For 12 crystals of space group P6_3/mcm, the mean nearest-neighbour distance, density and formation energy were calculated with PBEsol using VASP, and the results are given below. The mean atomic mass is not a calculated result but follows from the formula.

| crystal | mean nearest-neighbour distance (Å) | mean atomic mass (u) | density (g/cm³) | formation energy (eV/atom) |
|---|---|---|---|---|
| La5Bi3 | 3.2705 | 165 | 8.33 | -0.8610 |
| Ca5Bi3 | 3.1785 | 103 | 5.45 | -0.8974 |
| La5Sn3Cl | 3.1723 | 121 | 6.76 | -1.0887 |
| Zr5Bi4 | 2.9657 | 144 | 10.29 | -0.4131 |
| Sc5Ga3 | 2.8094 | 54 | 4.42 | -0.5446 |
| Sr6GaP5 | 2.7491 | 63 | 3.36 | -1.0209 |
| Hf3Cr2Al3 | 2.6386 | 90 | 9.14 | -0.1951 |
| Ta3SnSe6 | 2.6170 | 114 | 8.10 | -0.7878 |
| Ta3SnS6 | 2.4962 | 85 | 6.88 | -1.1005 |
| Ta3SnO6 | 2.1391 | 76 | 9.01 | -2.2818 |
| Rb2CO3 | 1.8336 | 38 | 3.77 | -1.7540 |
| In2CO3 | 1.7973 | 48 | 5.17 | -1.0134 |

In this table, mean atomic mass and density tend to rise together. The tendency does not hold for La5Sn3Cl and Ta3SnO6. With 121 u against 76 u, La5Sn3Cl leads in mean atomic mass, while its density of 6.76 g/cm³ is lower than the 9.01 g/cm³ of Ta3SnO6.

La5Sn3Cl is less dense than Ta3SnO6 even though its atoms are heavier. The reason is the volume per atom: 29.629 Å³ for La5Sn3Cl against 13.958 Å³ for Ta3SnO6. Density is mean atomic mass divided by volume per atom, so the extra volume outweighs the extra mass. Down one group, with everything else unchanged, the density changes direction along the way: Ta3SnO6 9.01 g/cm³, Ta3SnS6 6.88 g/cm³, Ta3SnSe6 8.10 g/cm³. Of all entries, Zr5Bi4 has the highest density, 10.29 g/cm³, and Sr6GaP5 the lowest, 3.36 g/cm³.